This table holds the calculated net spin moment per atom, density and mean nearest-neighbour distance of 6 crystals of space group Fm-3m. The calculations were done in GPAW 26.7.0 at the WC level. Unlike the other columns, the mean atomic mass is simply worked out from the formula.

| crystal | net moment per atom (μB) | density (g/cm³) | mean atomic mass (u) | mean nearest-neighbour distance (Å) |
|---|---|---|---|---|
| TiNiF6 | 0.250 | 3.2 | 28 | 1.89 |
| ZrNiF6 | 0.250 | 3.5 | 33 | 1.99 |
| Ca2CoWO6 | 0.288 | 6.0 | 42 | 2.08 |
| K2MoCl6 | 0.222 | 2.7 | 43 | 2.61 |
| AlFe3 | 1.435 | 7.0 | 49 | 2.46 |
| Ba2CoWO6 | 0.300 | 7.8 | 61 | 2.13 |

In most cases, the crystal with the larger net spin moment per atom also has the higher density. AlFe3 and Ba2CoWO6 go against this tendency. With a net spin moment per atom of 1.435 μB, AlFe3 is above Ba2CoWO6 (0.300 μB), while the density of AlFe3, 7.0 g/cm³, is lower than that of Ba2CoWO6, 7.8 g/cm³. AlFe3 has the largest net spin moment per atom of all entries (1.435 μB), while K2MoCl6 has the smallest (0.222 μB).